# Calculated defect formation energy, maximum atomic spin moment and maximum gap near the Fermi level of point defects in crystals that contain tin

Below are 6 point defects in crystals that contain tin. Their defect formation energy, maximum atomic spin moment and maximum gap near the Fermi level come from PBEsol calculations run in Quantum ESPRESSO.

| crystal | crystal structure | defect | defect formation energy (eV) | max. spin moment of an atom (μB) | max. gap near the Fermi level (eV) |
|---|---|---|---|---|---|
| SnSiO4 | Cmmm | Si vacancy, +0.8% biaxial strain in the (001) plane, cell of 23 atoms | 13.494 | 0.48 | 2.111 |
| HfSnO4 | Cmmm | Sn vacancy, +3% biaxial strain in the (001) plane, cell of 23 atoms | 11.985 | 0.68 | 2.476 |
| Mg2GeSnO6 | R3 | Ge vacancy, cell of 39 atoms | 11.650 | 0.49 | 2.284 |
| GeSnO4 | Pmn2_1 | Ge vacancy, cell of 23 atoms | 11.618 | 0.61 | 1.142 |
| BaSnO3 | cubic perovskite | Sn vacancy, cell of 34 atoms | 10.642 | 0.38 | 2.017 |
| CdSnO3 | R32 | Sn vacancy, cell of 29 atoms | 10.344 | 0.48 | 0.536 |

The defect formation energy is highest for the Si vacancy in SnSiO4 (13.494 eV) and lowest for the Sn vacancy in CdSnO3 (10.344 eV). Crystals with a higher defect formation energy mostly have a larger maximum gap near the Fermi level as well, though not in every case. This does not hold for the Si vacancy in SnSiO4 against the Sn vacancy in HfSnO4. With 13.494 eV its defect formation energy is higher than the 11.985 eV of the Sn vacancy in HfSnO4, but its maximum gap near the Fermi level is smaller: 2.111 eV compared with 2.476 eV. The Ge vacancy in Mg2GeSnO6 and the Ge vacancy in GeSnO4 have nearly the same defect formation energy, 11.650 eV and 11.618 eV, yet their maximum gaps near the Fermi level clearly differ: 2.284 eV and 1.142 eV. All defects here are neutral. Their energies refer to atoms exchanged with the pure elements.